We list 6 films that contain phosphorus in the table below. Each row shows the electron affinity and ionisation energy of one crystal. These values were computed with WC in PySCF. All structures had already been relaxed with PBEsol. This is a different method from the one used for the values.

```
crystal          crystal structure                    film  electron affinity (eV)  ionisation energy (eV)
Al2AsP(11-20)                  R3m                   3.9 Å                    3.97                   6.048
AlP(11-20)                wurtzite                   7.7 Å                    4.10                   5.937
AlInAsP(11-20)                P3m1                   6.1 Å                    4.39                   5.433
Al2SbP(11-20)                  R3m                   8.2 Å                    4.40                   5.240
Rh4As3PTe4(001)                  –  12 Å, P at the surface                    4.79                   4.871
Nb2AsP(010)                   Imm2                   3.4 Å                    4.93                   4.997
```

Among these crystals, the ionisation energy is highest for Al2AsP(11-20) (6.048 eV). It is lowest for Rh4As3PTe4(001) (4.871 eV). In most cases, the crystal with the larger electron affinity has the lower ionisation energy. Nb2AsP(010) and Rh4As3PTe4(001) form an exception. Nb2AsP(010) has the larger electron affinity of the two, with 4.93 eV against 4.79 eV. Its ionisation energy, however, is higher, with 4.997 eV against 4.871 eV.